### Films with (010) faces: calculated minimum direct gap and electron affinity

Here I report calculated minimum direct gap and electron affinity for 15 films with (010) faces. All values come from HSE06 calculations carried out in VASP. The structures used here had been relaxed beforehand with PBEsol, a different method.

| crystal | crystal structure | film | minimum direct gap (eV) | electron affinity (eV) |
|---|---|---|---|---|
| ZnGeN2(010) | Pna2_1 | 12.8 Å | 2.930 | 3.912 |
| AlBN2(010) | Pmc2_1 | 5.0 Å | 3.001 | 2.915 |
| CdBiBrO2(010) | P2_1/m | 4.2 Å | 4.135 | 3.241 |
| TaVO5(010) | P2_1/m | 5.6 Å | 3.665 | 4.453 |
| In3SbP2(010) | Imm2 | 12.9 Å | 1.147 | 3.808 |
| Si2Ge3Sn(010) | Cm | 4.0 Å, H-capped | 2.758 | 2.635 |
| HfTiO4(010) | P2_1/m | 3.8 Å | 5.830 | 2.869 |
| AgBiO2(010) | C2/m | 8.8 Å | 2.138 | 3.075 |
| Li2AgCl3(010) | Immm | 13.1 Å | 4.491 | 2.202 |
| HfSnS3(010) | Pnma | 3.7 Å | 2.944 | 3.833 |
| ZrInAgTe3(010) | P2_1/m | 8.2 Å | 1.242 | 4.127 |
| YScIn2N4(010) | – | 9 Å, Y at the surface | 2.921 | 1.726 |
| ScInN2(010) | Pmmn | 9.1 Å | 2.896 | 2.255 |
| Al4AsP3(010) | Cm | 3.9 Å | 3.030 | 3.522 |
| SnSiO4(010) | Cmmm | 9.7 Å | 3.015 | 5.197 |

In terms of minimum direct gap, HfTiO4(010) (5.830 eV) and In3SbP2(010) (1.147 eV) mark the two ends of the set. The minimum direct gap does not follow the electron affinity in any clear way here. AlBN2(010) and HfTiO4(010) have nearly the same electron affinity (2.915 eV and 2.869 eV) but clearly different minimum direct gaps (3.001 eV and 5.830 eV).